Point defects in crystals that contain nitrogen: defect formation energy, maximum shift of a host atom and density of states near the Fermi level

We report the defect formation energy, maximum shift of a host atom and density of states near the Fermi level of 9 point defects in crystals that contain nitrogen, calculated at the LDA level with Quantum ESPRESSO.

| crystal | crystal structure | defect | defect formation energy (eV) | max. shift of a host atom (Å) | DOS within 0.4 eV of the Fermi level (states/eV per atom) |
|---|---|---|---|---|---|
| Ti3WN4 | P-3m1 | Ti vacancy (site 2 of 2), cell of 31 atoms | 3.94 | 0.2 | 0.41 |
| ZrTiN2 | P4/mmm | N vacancy (next to 2 Ti and 4 Zr), cell of 31 atoms | 3.84 | 0.1 | 0.41 |
| MoN | P6_3/mmc | N vacancy, cell of 31 atoms | 2.20 | 0.1 | 0.41 |
| HfTiN2 | P4/mmm | Ti-on-Hf antisite, cell of 32 atoms | −0.02 | 0.0 | 0.38 |
| TaMoN2 | P-3m1 | Ta-on-Mo antisite, cell of 36 atoms | −1.22 | 0.0 | 0.35 |
| TiN | I4/mmm | N interstitial, −4.5% biaxial strain in the (001) plane, cell of 33 atoms | 5.04 | 0.6 | 0.33 |
| Hf2CN | P-3m1 | C vacancy, cell of 35 atoms | 0.89 | 0.1 | 0.28 |
| MgGePb2N4 | I-4 | Ge vacancy, cell of 31 atoms | 5.27 | 0.3 | 0.23 |
| Al2Ga2PN3 | Pmm2 | Al-on-Ga antisite (next to 4 N), cell of 32 atoms | −1.75 | 0.0 | 0.05 |

The data show a tendency for maximum shift of a host atom to be larger where defect formation energy is higher. For the Ge vacancy in MgGePb2N4 and the N interstitial in TiN, the trend is reversed: 5.27 eV against 5.04 eV in defect formation energy, but 0.3 Å against 0.6 Å in maximum shift of a host atom, so the maximum shift of a host atom of the Ge vacancy in MgGePb2N4 is smaller. Here the defects carry no charge, and their energies assume atoms are exchanged with the pure elements.